### Calculated band gaps of crystals of space group Amm2 that contain oxygen

The following table contains calculated values of the band gaps for 9 crystals of space group Amm2 that contain oxygen. The calculations were performed in VASP with B3LYP. Prior to these calculations, all structures were relaxed with PBEsol. The mean atomic mass listed in the table is obtained from the formula and not from the calculations.

| crystal | mean atomic mass (u) | band gap (eV) |
|---|---|---|
| BaTi2SnO6 | 44.78 | 2.7 |
| BaTi2PbO6 | 53.63 | 3.4 |
| BaSrTi2O6 | 41.67 | 3.6 |
| Zr2HfTiPb4O12 | 71.48 | 3.8 |
| BaCaTi2O6 | 36.91 | 3.9 |
| BaTiO3 | 46.64 | 3.9 |
| Ba2HfTiO6 | 59.70 | 4.6 |
| Ba2ZrTiO6 | 50.97 | 4.6 |
| La2YAlO6 | 48.97 | 4.7 |

Comparing mean atomic mass with band gap across the table does not reveal a consistent trend. Of the crystals in the table, La2YAlO6 has the largest band gap, at 4.7 eV, and BaTi2SnO6 has the smallest, at 2.7 eV.